Films with (11-20) faces and their calculated maximum atomic spin moment, electron affinity and ionisation energy

This table contains the maximum atomic spin moment, electron affinity and ionisation energy of 11 films with (11-20) faces. All values were obtained from calculations with PBEsol in VASP.

```
crystal,crystal structure,film,max. spin moment of an atom (μB),electron affinity (eV),ionisation energy (eV)
EuZn2AsP(11-20),P3m1,4.1 Å,6.619,3.1,3.40
CoAs2O6(11-20),P-31m,7.2 Å,2.568,6.0,6.17
RbGdS2(11-20),R-3m,6.1 Å,6.772,2.8,4.00
RbGdSe2(11-20),R-3m,4.2 Å,6.802,3.2,5.02
GdY2N3(11-20),P-3m1,6.9 Å,6.782,1.9,2.60
KGdO2(11-20),R-3m,7.0 Å,6.773,1.3,3.31
KMgNiIO6(11-20),P312,10.4 Å,0.725,5.1,5.58
MnHgTeSe(11-20),P3m1,6.6 Å,4.247,4.6,4.82
CrCdSe2(11-20),R3m,4.2 Å,3.562,4.1,4.13
KTiSe2(11-20),R3m,3.7 Å,0.832,3.3,3.53
Gd2O3(11-20),P-3m1,5.6 Å,6.772,1.8,3.50
```

A tendency can be observed for the maximum atomic spin moment to be smaller in crystals whose electron affinity is larger, though not without exceptions. Compared with Gd2O3(11-20), RbGdSe2(11-20) has the larger electron affinity (3.2 eV against 1.8 eV) and nevertheless the larger maximum atomic spin moment (6.802 μB against 6.772 μB), contrary to the tendency. The maximum atomic spin moment ranges from 0.725 μB for KMgNiIO6(11-20) to 6.802 μB for RbGdSe2(11-20).